Table lists 10 crystals that contain lutetium with density, volume per atom and band gap, calculated with PBE+D3(BJ) in CP2K 2026.2.

\begin{tabular}{lrrrr}
\hline
crystal & structure & density (g/cm³) & volume per atom (Å³) & band gap (eV) \\
\hline
RbLuSe2 & R-3m & 6.00 & 28.9 & 1.9 \\
LuTe & rock salt & 9.41 & 26.7 & 0.0 \\
Lu2MgS4 & spinel & 5.15 & 23.1 & 1.7 \\
LuGaSn & Imma & 8.88 & 22.6 & 0.0 \\
LuAgSeS & I4\_1md & 7.51 & 21.8 & 0.8 \\
LuSe & rock salt & 9.75 & 21.6 & 0.0 \\
Lu2SeS & P4/mmm & 9.45 & 20.3 & 0.0 \\
LuCuSeS & I4\_1md & 7.32 & 19.8 & 0.9 \\
LuAgPF & R3m & 8.35 & 16.6 & 0.6 \\
LuBO3 & R-3c & 6.81 & 11.4 & 5.2 \\
\hline
\end{tabular}

Crystals with a higher density mostly have a smaller band gap. LuBO3 vs Lu2MgS4: the density of LuBO3 is higher (6.81 g/cm³ vs 5.15 g/cm³), its band gap larger (5.2 eV vs 1.7 eV). Contrary to the trend.